Below are the minimum direct gaps of 10 crystals that contain oxygen. The calculations used LDA as implemented in Quantum ESPRESSO. All structures had been relaxed beforehand with PBE. Mean atomic masses need no calculation of the kind above. They are read off the chemical formula.

| crystal | minimum direct gap (eV) | mean atomic mass (u) |
|---|---|---|
| YNbO4 (P2/c) | 3.670 | 40.97 |
| HfTiO4 (P-4m2) | 2.341 | 48.39 |
| BaSr2P2O8 (R-3m) | 5.303 | 38.65 |
| Li2CO3 (C2/c) | 5.087 | 12.31 |
| ScTaPb2O6 (Pmm2) | 2.690 | 73.63 |
| Al2O3 (R-3c) | 5.793 | 20.39 |
| SnO2 (rutile) | 0.483 | 50.24 |
| Li2TaNbO6 (R3) | 3.495 | 38.37 |
| ZrHfO4 (Cmmm) | 3.480 | 55.62 |
| In2O3 (Ia-3) | 0.798 | 55.53 |

- The minimum direct gap is largest for Al2O3, at 5.793 eV, and smallest for SnO2, at 0.483 eV.
- The mean atomic mass and the minimum direct gap tend to move in opposite directions: a higher mean atomic mass usually comes with a smaller minimum direct gap.
- ScTaPb2O6 and SnO2 go against this tendency. ScTaPb2O6 has the higher mean atomic mass (73.63 u against 50.24 u), yet its minimum direct gap is larger: 2.690 eV against 0.483 eV.